For 7 crystals that contain cobalt, the maximum zone-centre phonon frequency without LO shift and volume per atom were calculated with rev-vdW-DF2 in CP2K. The values are given below.

| crystal | structure | max. phonon at Γ, no LO shift (cm⁻¹) | volume per atom (Å³) |
|---|---|---|---|
| CoTe2 | CdI2 type | 204.6 | 23.6 |
| TiCoSb | half-Heusler | 252.7 | 17.1 |
| AlCoAg2 | P4/mmm | 261.4 | 14.9 |
| CoSi2 | fluorite | 330.7 | 12.8 |
| CoGe | P2_13 | 288.8 | 12.6 |
| CoSi | P2_13 | 428.1 | 10.8 |
| CoB | Cmcm | 673.6 | 7.8 |

Of all entries, the volume per atom is largest for CoTe2, at 23.6 Å³, and smallest for CoB, at 7.8 Å³. A tendency is seen for the volume per atom to be smaller in crystals whose maximum zone-centre phonon frequency without LO shift is higher. CoSi2 and CoGe run against this. CoSi2 has the higher maximum zone-centre phonon frequency without LO shift (330.7 cm⁻¹ against 288.8 cm⁻¹), but its volume per atom, 12.8 Å³, is larger than the 12.6 Å³ of CoGe.